**Films with (11-20) faces: minimum direct gap, ionisation energy and mean nearest-neighbour distance**

We ran PBEsol calculations in VASP 6.6.1 for 11 films with (11-20) faces. The table shows the resulting minimum direct gap, ionisation energy and mean nearest-neighbour distance.

```
crystal            crystal structure                   film  minimum direct gap (eV)  ionisation energy (eV)  mean nearest-neighbour distance (Å)
LaAlO3(11-20)                   R-3c                  5.4 Å                      3.8                     5.9                                1.941
YScO3(11-20)                     R3c                 11.1 Å                      3.7                     5.9                                2.080
ZnTe(11-20)                 wurtzite                  4.3 Å                      2.7                     5.6                                2.554
Cd5SeS4(11-20)                   R3m                  4.2 Å                      2.1                     5.9                                2.462
CaPbTeS(11-20)                     –  9 Å, S at the surface                      1.6                     4.6                                2.832
Ga2InP3(11-20)                  P3m1                  7.9 Å                      1.6                     5.3                                2.362
Cd2PI(11-20)                     R3m                  8.7 Å                      1.4                     5.3                                2.560
AgBiS2(11-20)                   R-3m                  4.0 Å                      1.4                     4.7                                2.412
Sn2PbTe2Se(11-20)               P3m1                  4.4 Å                      1.0                     4.6                                2.846
Al2Ga3Sb5(11-20)                 R3m                  8.7 Å                      1.0                     4.7                                2.647
CdSnP2(11-20)                   P3m1                  6.2 Å                      0.5                     5.3                                2.477
```

The largest mean nearest-neighbour distance is found for Sn2PbTe2Se(11-20) (2.846 Å), the smallest mean nearest-neighbour distance for LaAlO3(11-20) (1.941 Å). Where the ionisation energy is higher, the mean nearest-neighbour distance is usually smaller. Not all crystals follow this. ZnTe(11-20) has a higher ionisation energy than AgBiS2(11-20), 5.6 eV against 4.7 eV. Its mean nearest-neighbour distance, 2.554 Å, is still larger than the 2.412 Å of AgBiS2(11-20).